Densities of states near the Fermi level of crystals that contain tellurium: calculated values

Below are 10 crystals that contain tellurium. Their densities of states near the Fermi level were computed at the r2SCAN+rVV10 level with VASP. The crystal structures were relaxed beforehand with PBE+D3(BJ). The mean atomic masses require no calculation. They are taken from the formulas.

```
crystal,mean atomic mass (u),DOS within 0.2 eV of the Fermi level (states/eV per atom)
PtMoTeSe3 (P3m1),109.26,0.53
NiPtTe2 (R3m),127.24,0.49
Ti2SiTe6 (C2/m),98.82,0.40
V2TeS3 (P3m1),54.28,0.33
Ti2TeSeS2 (P3m1),61.07,0.31
ZrPtTe2Se2 (P2/m),116.57,0.27
GaSb3Te5S (R3m),110.51,0.14
GaSbTe2Se (R3m),105.13,0.14
ZrPtTe2Se2 (Pm),116.57,0.13
GaAuTeS (R3m),106.59,0.10
```

Does the density of states near the Fermi level follow the mean atomic mass? For these crystals, no clear pattern emerges. Of all the crystals, PtMoTeSe3 has the highest density of states near the Fermi level, with 0.53 states/eV per atom. At the other end stands GaAuTeS, with 0.10 states/eV per atom. Split the table into two groups. The 3 crystals that contain gallium have a mean density of states near the Fermi level of 0.13 states/eV per atom. The others have a mean of 0.35 states/eV per atom. The mean atomic mass hardly separates PtMoTeSe3 from GaSb3Te5S: 109.26 u against 110.51 u. The density of states near the Fermi level separates them clearly: 0.53 states/eV per atom against 0.14 states/eV per atom.